This page collects the calculated volume per atom, band gap, density and maximum zone-centre phonon frequency without LO shift of 6 crystals that contain lead, obtained with LDA+U in SIESTA 5.4.2.

| crystal | volume per atom (Å³) | band gap (eV) | density (g/cm³) | max. phonon at Γ, no LO shift (cm⁻¹) |
|---|---|---|---|---|
| MnPbO4 (Cmmm) | 11.52 | 0.000 | 7.8 | 709.89 |
| TiSnPb2O6 (Fm-3m) | 12.65 | 2.556 | 8.9 | 824.49 |
| CaPbC2O6 (R-3) | 12.77 | 4.013 | 4.8 | 1457.76 |
| ZrTiPb2O6 (I4/m) | 12.80 | 2.236 | 8.4 | 809.10 |
| ZrTiPb2O6 (Pmm2) | 13.16 | 2.377 | 8.2 | 741.52 |
| TiPbBi2O6 (R3) | 14.57 | 1.829 | 8.8 | 609.82 |

- The maximum zone-centre phonon frequency without LO shift ranges from 609.82 cm⁻¹ for TiPbBi2O6 to 1457.76 cm⁻¹ for CaPbC2O6.
- Crystals with a higher maximum zone-centre phonon frequency without LO shift mostly have a larger band gap as well.
- One exception is MnPbO4 compared with TiPbBi2O6: a higher maximum zone-centre phonon frequency without LO shift (709.89 cm⁻¹ against 609.82 cm⁻¹), but a smaller band gap (0.000 eV against 1.829 eV).